## Comparing Fermi velocity and density of states near the Fermi level across crystals of three elements

We used FLEUR MaX-R8.1 with PW91 to calculate the Fermi velocity and density of states near the Fermi level of 7 crystals of three elements. The table shows what came out. The structures we used were relaxed beforehand with a different method, r2SCAN. Unlike the other columns, the mean atomic mass is taken from the formula and not from the calculations.

```
crystal           mean Fermi velocity (×10⁵ m/s)  mean atomic mass (u)  DOS within 0.2 eV of the Fermi level (states/eV per atom)
WMoC2 (Pmm2)                               4.897                    76                                                       0.19
BSbN2 (R3m)                                4.834                    40                                                       0.24
CuPbS2 (P4/mmm)                            4.960                    84                                                       0.57
AlWN2 (P3m1)                               2.392                    60                                                       0.67
HgPbTe2 (R-3m)                             6.309                   166                                                       0.35
ZnCuSe2 (R3m)                              4.424                    72                                                       0.49
CuPbSe2 (P4/mmm)                           5.121                   107                                                       0.60
```

Of all the crystals in the table, HgPbTe2 has the highest Fermi velocity (6.309 ×10⁵ m/s) and AlWN2 the lowest (2.392 ×10⁵ m/s). Most of the time, the crystals whose mean atomic mass is higher are also the ones whose Fermi velocity is higher. This does not hold for AlWN2 and BSbN2, though: the mean atomic mass of AlWN2 is higher (60 u compared with 40 u), yet its Fermi velocity is lower than that of BSbN2 (2.392 ×10⁵ m/s compared with 4.834 ×10⁵ m/s). For the 3 crystals in the table that contain lead, the mean Fermi velocity comes to 5.463 ×10⁵ m/s. For all the others it is 4.137 ×10⁵ m/s.